**Computed elastic constant C12 and Young's modulus for crystals of space group R-3m**

This table brings together 20 crystals of space group R-3m and their elastic constant C12 and Young's modulus. The numbers come from PET-MAD-S 1.6 calculations run in UPET.

```
crystal    C12 (GPa)  Young's modulus (GPa)
Pb5Te2S3          28                     62
LiSbS2            28                     69
TiSn3S8           29                     70
MgAl2As2          40                     88
SiSn              40                     80
HgPbTe2           40                     16
Zn6Sb3As          43                     42
Zn2TeSe           47                     88
NaTlF4            61                     65
CuAgSn            63                     60
YHfC2             70                    256
Ra2SrP2O8         71                     62
ScAlN2           111                    409
Zr5CN4           112                    349
ZrV3C4           120                    410
Y4AlN5           126                    229
Y2Al5N7          149                    347
AuPt             158                     99
Zr3Si3N8         170                    306
ZrMoN2           192                    210
```

If you sort the crystals by elastic constant C12, the Young's modulus generally climbs along with it, if not at every single step. Ra2SrP2O8 goes against this: its elastic constant C12 is higher than that of MgAl2As2 (71 GPa against 40 GPa), yet its Young's modulus is lower (62 GPa against 88 GPa). The mean Young's modulus is 308 GPa among the 6 crystals that contain nitrogen, compared with 105 GPa among the rest. The elastic constant C12 of YHfC2, 70 GPa, is very close to that of Ra2SrP2O8, 71 GPa. Their Young's modulus is not: 256 GPa for YHfC2 and 62 GPa for Ra2SrP2O8. Looking down the Young's modulus column, the largest value belongs to ZrV3C4 (410 GPa) and the smallest to HgPbTe2 (16 GPa).